Elastic constants C44 calculated for crystals of two elements

For 12 crystals of two elements, the elastic constants C44 were obtained from BEEF-vdW calculations in VASP 6.6.1 and are collected in the following table. The values of the mean atomic mass follow from the formula of each crystal and are not computed quantities.

```
crystal	structure	mean atomic mass (u)	C44 (GPa)
Ti3Pd5	P4/mmm	84	57.93
BeTe	zinc blende	68	49.13
Ti3Cu	Pm-3n	52	40.55
FeSn	CsCl type	87	28.91
In2Rh	antifluorite	111	25.93
NbAl	P4/mmm	60	107.08
CrNi4	I4/m	57	141.26
PtSe	rock salt	137	12.50
TiAl	P4/mmm	37	114.95
CaTe	zinc blende	84	6.88
TiNi3	Cu3Au type	56	112.94
VMo	CsCl type	73	51.85
```

A tendency for the elastic constant C44 to be lower in crystals whose mean atomic mass is higher can be seen in the table. This tendency does not hold for Ti3Pd5 and Ti3Cu. Although Ti3Pd5 has the higher mean atomic mass of the two (84 u against 52 u), its elastic constant C44, 57.93 GPa, is higher than that of Ti3Cu, 40.55 GPa. The trend is not followed by In2Rh and CaTe either. With 111 u, In2Rh has the higher mean atomic mass of the two (compared with 84 u for CaTe), but its elastic constant C44 of 25.93 GPa is higher than that of CaTe, 6.88 GPa. The elastic constant C44 ranges from 6.88 GPa for CaTe to 141.26 GPa for CrNi4.